**Antimony-doped crystals: maximum gap near the Fermi level and maximum atomic spin moment**

For 6 antimony-doped crystals, the maximum gap near the Fermi level and maximum atomic spin moment were calculated with PBE using VASP 6.6.1. The results are collected in the following table. All calculations used structures that had previously been relaxed with r2SCAN.

```
crystal    crystal structure                      defect  max. gap near the Fermi level (eV)  max. spin moment of an atom (μB)
MgCd2Se3              Cmc2_1  Sb-doped, cell of 24 atoms                                 0.5                              0.26
MgS                rock salt  Sb-doped, cell of 54 atoms                                 1.5                              0.24
MgBe4Se4S               Imm2  Sb-doped, cell of 50 atoms                                 1.7                              0.26
Si3GeO8                   C2  Sb-doped, cell of 48 atoms                                 2.3                              0.22
ScTaSi2O8              I-4m2  Sb-doped, cell of 36 atoms                                 2.6                              0.19
TiZnO3                   R-3  Sb-doped, cell of 40 atoms                                 3.0                              0.19
```

The data suggest an inverse link between maximum atomic spin moment and maximum gap near the Fermi level, in the sense that a smaller maximum gap near the Fermi level is mostly found together with a larger maximum atomic spin moment. A counterexample is provided by Sb-doped MgBe4Se4S and Sb-doped MgS. The former has the larger maximum atomic spin moment, 0.26 μB as opposed to 0.24 μB, but the larger maximum gap near the Fermi level, 1.7 eV as opposed to 1.5 eV.